I ran r2SCAN calculations in the unnamed code for 9 crystals that contain oxygen, and the table below gives the effective hole mass and minimum direct gap that came out of them. For the structures, I took the ones previously relaxed with PBE. I included the mean atomic mass, though it comes from the formula alone and not from the calculations.

| crystal | structure | hole mass (mₑ) | minimum direct gap (eV) | mean atomic mass (u) |
|---|---|---|---|---|
| ZrTi2Pb3O9 | P4mm | 0.631 | 3.248 | 63.50 |
| CdRh2O4 | spinel | 2.636 | 1.210 | 54.60 |
| Lu4NbAlO10 | Cc | 4.411 | 3.947 | 61.23 |
| Ba2TaGaO6 | P4/mmm | 1.466 | 2.172 | 62.13 |
| ZrTiPb2O6 | P4mm | 0.586 | 3.344 | 64.95 |
| Sc2Zn2CdO6 | R3m | 1.026 | 1.608 | 39.01 |
| HfTiPb2O6 | P4mm | 0.575 | 3.293 | 73.68 |
| Zn3CdO4 | Pm | 0.425 | 0.724 | 46.57 |
| HfO2 | P2_1/c | 2.518 | 4.611 | 70.16 |

The mean atomic mass follows the minimum direct gap fairly well, in the sense that crystals whose minimum direct gap is larger mostly have a higher mean atomic mass too. Lu4NbAlO10 and ZrTi2Pb3O9 go against the trend. With a minimum direct gap of 3.947 eV, Lu4NbAlO10 lies above ZrTi2Pb3O9 at 3.248 eV, while its mean atomic mass is lower, at 61.23 u against 63.50 u. If you separate out the 3 crystals that contain cadmium, their mean minimum direct gap is 1.181 eV, against 3.436 eV for the remaining ones. No crystal in the table has a minimum direct gap above that of HfO2, which is 4.611 eV, or below that of Zn3CdO4, which is 0.724 eV. Whether all of these crystals can be made is not something these calculations can tell, and some of them exist only on paper so far.